The density and longitudinal speed of sound below were calculated for 6 crystals that contain antimony with revPBE+D3(BJ), using CP2K 2026.2.

```
crystal,structure,density (g/cm³),longitudinal speed of sound (km/s)
AlSb,wurtzite,4.3,4.76
B3SbP2,Imm2,4.6,8.56
InAlSb2,P-4m2,5.1,4.04
AlBSb2,P-4m2,5.1,5.15
AlIn2Sb3,P3m1,5.3,3.84
B3SbAs2,Imm2,5.7,7.03
```

Across these crystals, longitudinal speed of sound and density do not follow each other in any clear way. B3SbP2 tops the table in longitudinal speed of sound with 8.56 km/s, while AlIn2Sb3 is at the bottom with 3.84 km/s. Crystals that contain boron (3 in the table) average 6.91 km/s in longitudinal speed of sound, the rest 4.21 km/s.